Calculated refractive index and lattice parameter c of crystals of space group P31m

The table lists the refractive index and lattice parameter c of 8 crystals of space group P31m, calculated with PBEsol in Quantum ESPRESSO.

| crystal | long-wavelength refractive index | c (Å) |
|---|---|---|
| Mg5ZnO6 | 1.803 | 5.088 |
| Ca6As3BrCl2 | 2.285 | 7.323 |
| Mg2Zn3CdS6 | 2.324 | 6.428 |
| Mg3ZnCd2Se3S3 | 2.372 | 6.639 |
| ScAl2B3N6 | 2.404 | 4.725 |
| ScAl2In3N6 | 2.531 | 5.426 |
| Zn2Be3CdTe3Se3 | 2.728 | 6.615 |
| Al6P5N | 2.906 | 6.090 |

At 2.906, the refractive index of Al6P5N is the highest in the table. At 1.803, that of Mg5ZnO6 is the lowest. No clear link between refractive index and lattice parameter c appears in these data.